Density, effective electron mass, band gap and effective hole mass of crystals of space group P-3m1 that contain oxygen

In this exercise we look at 8 crystals of space group P-3m1 that contain oxygen. Their density, effective electron mass, band gap and effective hole mass were calculated with r2SCAN, using the unnamed plane-wave code, and are listed in the table.

```
crystal     density (g/cm³)  electron mass (mₑ)  band gap (eV)  hole mass (mₑ)
TiSiO4                  1.9               1.287            3.8            1.18
HfSnO4                  3.4               0.501            3.0            1.71
Mg3ZrSn2O9              4.5               0.354            2.1            1.70
ScAl2InO6               4.8               0.463            3.7            1.60
LaYAl2O6                5.0               0.411            4.2            1.79
Lu2Ge2O5                7.4               0.403            0.8            1.57
Zr2HfO6                 7.7               0.957            3.9            0.71
LaLu2BiO6               8.3               0.543            1.5            1.62
```

Sorting by band gap does not bring the density into any recognisable order for this set. For the density, the extremes are LaLu2BiO6 at 8.3 g/cm³ and TiSiO4 at 1.9 g/cm³.